This table holds ionisation energy and band gap for 17 films with (0001) faces. The values come from PBE calculations in CP2K. Before these calculations, each structure was relaxed with PBEsol.

| crystal | crystal structure | film | ionisation energy (eV) | band gap (eV) |
|---|---|---|---|---|
| Sc2O3(0001) | R-3c | 7.1 Å | 8.481 | 4.867 |
| Ga2O3(0001) | R-3c | 13.4 Å | 6.979 | 2.787 |
| LaCl3(0001) | P6_3/m | 6.5 Å | 6.755 | 4.062 |
| In2O3(0001) | R-3c | 12.1 Å | 6.383 | 1.306 |
| Sn3N4(0001) | P6_3/m | 3.4 Å | 6.278 | 1.217 |
| Si3N4(0001) | – | 7 Å, N at the surface | 5.976 | 1.948 |
| Si15P2N18(0001) | – | 7 Å, P at the surface | 5.943 | 1.453 |
| MgTiO3(0001) | R-3 | 9.2 Å | 5.918 | 3.677 |
| GaInO3(0001) | R-3 | 4.7 Å | 5.331 | 1.372 |
| Si15Sb2N18(0001) | – | 7 Å, Sb at the surface | 5.303 | 1.551 |
| Mg2Pt3O8(0001) | R-3m | 4.8 Å | 4.326 | 1.669 |
| Ge(0001) | P6_3/mmc | 13.1 Å, H-capped | 4.310 | 0.218 |
| RbMo3Te3(0001) | P6_3/m | 9.1 Å | 4.261 | 0.195 |
| Sr3GaN3(0001) | P6_3/m | 10.7 Å | 3.406 | 0.778 |
| Sr3AlN3(0001) | P6_3/m | 13.3 Å | 3.324 | 0.655 |
| Li3Bi(0001) | P6_3/mmc | 12.7 Å | 2.970 | 0.663 |
| Na3Sb(0001) | P6_3/mmc | 14.2 Å | 2.851 | 0.599 |

Sc2O3(0001) has the highest ionisation energy in the table (8.481 eV), and Na3Sb(0001) has the lowest (2.851 eV). As a rule, a higher ionisation energy goes with a larger band gap in this table.

One exception: Sn3N4(0001) has a higher ionisation energy than Mg2Pt3O8(0001) (6.278 eV against 4.326 eV), while its band gap is smaller (1.217 eV against 1.669 eV). The ionisation energy averages 6.236 eV over the 6 crystals that contain oxygen and 4.671 eV over all others.